## Crystals of two elements: minimum direct gap, minimum optical phonon frequency and formation energy

Calculations with HSE06 in the unnamed plane-wave code gave the minimum direct gap, minimum optical phonon frequency and formation energy of the 7 crystals of two elements listed here. The mean atomic mass required no calculation. It was determined from the formula of each crystal.

| crystal | structure | mean atomic mass (u) | minimum direct gap (eV) | min. optical phonon at Γ (cm⁻¹) | formation energy (eV/atom) |
|---|---|---|---|---|---|
| PbS2 | Fd-3m | 90.4 | 1.22 | 34.02 | 0.036 |
| HfS2 | Pca2_1 | 80.9 | 2.34 | 72.03 | -1.610 |
| HfO2 | Pca2_1 | 70.2 | 6.35 | 122.80 | -3.614 |
| Cu3P | ReO3 type | 55.4 | 1.44 | -76.61 | 0.079 |
| NbO2 | I4_1/a | 41.6 | 1.60 | 75.68 | -2.649 |
| Sc2O3 | C2/m | 27.6 | 5.76 | 102.49 | -3.678 |
| Mg2Si | antifluorite | 25.6 | 2.53 | 263.78 | -0.190 |

Mg2Si had the highest minimum optical phonon frequency in the table (263.78 cm⁻¹), and Cu3P had the lowest minimum optical phonon frequency (-76.61 cm⁻¹). As a tendency, the minimum optical phonon frequency was higher for crystals with a larger minimum direct gap. HfS2 and NbO2 did not follow this tendency. HfS2 had the larger minimum direct gap of the two (2.34 eV against 1.60 eV), but its minimum optical phonon frequency of 72.03 cm⁻¹ was lower than the 75.68 cm⁻¹ of NbO2. Negative entries among the phonon frequencies in the table represented imaginary frequencies. They were interpreted to mean that the crystal was not stable in the structure used for the calculation.